# Mean nearest-neighbour distance and surface energy for films with (110) faces

The table lists the mean nearest-neighbour distance and surface energy of 9 films with (110) faces, calculated with EAM in LAMMPS.

```
crystal        crystal structure    film  mean nearest-neighbour distance (Å)  surface energy (J/m²)
W2Mo(110)                   C2/m   9.0 Å                                2.701                    2.8
NiCu(110)                 P4/mmm   7.1 Å                                2.502                    2.7
Co(110)                      fcc   8.7 Å                                2.435                    2.6
TaMo4(110)                  I4/m  14.9 Å                                2.727                    2.4
FeNi2Pt(110)                Pmmm   4.2 Å                                2.487                    2.2
Ta(110)                      bcc  20.9 Å                                2.852                    1.8
FeCoNi2(110)                Pmmm   6.0 Å                                2.478                    1.7
AlFe2Co3(110)             P4/mmm   4.0 Å                                2.436                    1.7
Au(110)                      fcc   8.7 Å                                2.725                    1.0
```

For W2Mo(110) the surface energy is 2.8 J/m², the highest surface energy listed. For Au(110) it is 1.0 J/m², the lowest surface energy listed. Across these crystals, the surface energy does not follow the mean nearest-neighbour distance in any clear way. TaMo4(110) (2.727 Å) and Au(110) (2.725 Å) match in mean nearest-neighbour distance. Their surface energy differs: 2.4 J/m² for TaMo4(110), 1.0 J/m² for Au(110).